**Computed substitution energy and change in volume per atom of sulfur-doped crystals**

The table lists substitution energy and change in volume per atom for 12 sulfur-doped crystals. All values were calculated with PBEsol in GPAW.

```
crystal     crystal structure                                                               defect  substitution energy (eV)  change in volume (%)
SiC                      Pmm2                                            S-doped, cell of 48 atoms                       0.7                  3.55
Al4AsP3                   R3m                                            S-doped, cell of 32 atoms                      -0.2                 -1.23
Nb6As5P                    C2                                            S-doped, cell of 36 atoms                      -0.9                 -0.62
KI                       Immm  S-doped, −2.25% biaxial strain in the (110) plane, cell of 32 atoms                       2.8                 -0.45
HfN                 rock salt                                            S-doped, cell of 32 atoms                       2.9                  3.00
Si3N4                    P31c                                            S-doped, cell of 28 atoms                       4.6                  2.65
SiGe                    I-4m2   S-doped, −0.8% biaxial strain in the (001) plane, cell of 30 atoms                       1.1                  0.37
Al5GaAs6                 Pmm2                                            S-doped, cell of 24 atoms                       0.1                 -0.70
Cu2ZnSnSe4              I-42m                                            S-doped, cell of 32 atoms                      -0.2                 -0.93
Mn2B                   I4/mcm                                            S-doped, cell of 24 atoms                       1.6                  2.67
AlP                      Imm2     S-doped, −1% biaxial strain in the (110) plane, cell of 32 atoms                       0.1                 -0.14
InBP2                     R3m                                            S-doped, cell of 28 atoms                      -0.5                 -1.19
```

The change in volume per atom is largest for S-doped SiC and smallest for S-doped Al4AsP3, at 3.55 % and -1.23 % respectively. On the whole, change in volume per atom follows substitution energy: where the substitution energy is higher, the change in volume per atom tends to be larger.

Compare S-doped KI with S-doped SiC. S-doped KI has the higher substitution energy, 2.8 eV against 0.7 eV, and still its change in volume per atom of -0.45 % is smaller than the 3.55 % of S-doped SiC. Another case runs against the tendency. The substitution energy of S-doped Al4AsP3 (-0.2 eV) is higher than that of S-doped Nb6As5P (-0.9 eV), whereas the change in volume per atom of S-doped Al4AsP3 (-1.23 %) is smaller than the change in volume per atom of S-doped Nb6As5P (-0.62 %). The mean change in volume per atom is 2.19 % among the 3 crystals that contain silicon and 0.05 % among the others.

The defects are neutral, and their energies are for atoms exchanged with the pure elements.